Electron affinity, ionisation energy and band gap of single layers

Calculations with HSE06 in VASP 6.6.1 yielded the electron affinity, ionisation energy and band gap of 16 single layers, which are listed below. The structures entering these calculations had been optimized with r2SCAN.

```
crystal      electron affinity (eV)  ionisation energy (eV)  band gap (eV)
HfTe2                         4.634                    4.97          0.335
Cs2O                          1.091                    2.36          1.272
WTe2                          3.601                    5.03          1.429
ThTe3                         4.569                    6.00          1.430
WMoTe3S                       3.772                    5.21          1.439
Tl2O                          3.706                    5.18          1.475
W2Te3S                        3.633                    5.11          1.476
Mo2TeSe3                      3.755                    5.58          1.822
GaIn3Te4                      3.807                    5.80          1.992
WSe2                          3.518                    5.52          2.004
GaTe                          3.495                    5.72          2.221
PtS2                          4.370                    7.04          2.673
GaTeCl                        3.909                    7.17          3.261
Zn3CdBr8                      3.148                    7.88          4.731
Mg2ZnCl6                      2.465                    8.92          6.458
CaMg4ZnCl12                   2.574                    9.07          6.499
```

The data suggest that the band gap is generally larger in crystals whose ionisation energy is higher. An exception is ThTe3: its ionisation energy (6.00 eV) is higher than that of WSe2 (5.52 eV), yet its band gap (1.430 eV) is smaller than that of WSe2 (2.004 eV). The ionisation energy ranges from 2.36 eV for Cs2O to 9.07 eV for CaMg4ZnCl12.